How point defects in crystals that contain silicon differ in distance to the site's neighbours and change in volume per atom

None of the values below were measured. The distance to the site's neighbours and change in volume per atom of these 7 point defects in crystals that contain silicon were calculated with r2SCAN in VASP 6.6.1.

```
crystal	crystal structure	defect	mean distance to neighbours (Å)	change in volume (%)
NiSi	P2_13	25% Cu	2.446	3.886
ZrPtSi	Pnma	25% Ti	3.012	-2.307
MoSi7C8	R3m	14.3% Ga	1.997	2.318
SiGe7	P3m1	14.3% Ga	2.463	0.339
WMoSi4	P2	4.17% P	2.614	0.089
Si3Sn5	Cm	20% C	2.326	-16.704
Si7Sn	I-42m	Ga-doped, cell of 32 atoms	2.416	-1.358
```

Looking at change in volume per atom alone, NiSi with 25% Cu leads with 3.886 %, and Si3Sn5 with 20% C trails with -16.704 %. Whatever connection there may be between distance to the site's neighbours and change in volume per atom, it does not show up in these numbers.